Calculated band gaps of crystals of two elements

Calculations with evGW0@r2SCAN in VASP 6.6.1 supplied the band gaps shown below for 10 crystals of two elements. Before these calculations, the structures were relaxed with PBEsol. The mean atomic mass is not a calculated result but follows directly from the formula.

```
crystal          band gap (eV)  mean atomic mass (u)
BiO2 (C2/c)              2.474                    80
SbO2 (C2/c)              4.130                    51
NiO (R-3m)               4.142                    37
AsO2 (C2/c)              4.083                    36
GeO2 (P4_12_12)          6.796                    35
K2S3 (Cmc2_1)            3.419                    35
Al2O3 (Cmcm)             7.591                    20
Al2O3 (R-3c)             9.467                    20
Al2O3 (I4/mmm)           7.743                    20
SiO2 (P4_12_12)          9.241                    20
```

Of the crystals listed, Al2O3 (R-3c) has the largest band gap, at 9.467 eV, and BiO2 the smallest, at 2.474 eV. The mean atomic mass and the band gap broadly move in opposite directions: where the former is higher, the latter is usually smaller. Compared with K2S3, NiO has the higher mean atomic mass (37 u against 35 u) and yet the larger band gap (4.142 eV against 3.419 eV). Descending a group in one element gives the series AsO2 4.083 eV, SbO2 4.130 eV, BiO2 2.474 eV, yet the band gap follows no single direction.